This table holds calculated maximum atomic spin moment and volume per atom for 7 crystals of space group R-3m. The calculations used PBE and were run in VASP. The mean atomic mass is fixed by the formula of each crystal, so it is not an output of the calculations.

```
crystal    max. spin moment of an atom (μB)  volume per atom (Å³)  mean atomic mass (u)
Al4Co                                  0.62                 14.81                 33.37
Mn3BiSb                                3.10                 18.64                 99.11
Sr5Cr2C6                               3.00                 20.33                 47.24
Y3Co2Ni7                               1.41                 14.42                 66.29
V13MnCo12                              0.00                 11.84                 54.78
Zr2TiZn                                1.11                 19.48                 73.92
HfMn2Pd9                               3.96                 15.53                103.85
```

The maximum atomic spin moment and the mean atomic mass tend to move together in this set: crystals with a larger maximum atomic spin moment usually have a higher mean atomic mass. Sr5Cr2C6 does not follow this: its maximum atomic spin moment is larger than that of Zr2TiZn (3.00 μB against 1.11 μB), yet its mean atomic mass is lower (47.24 u against 73.92 u).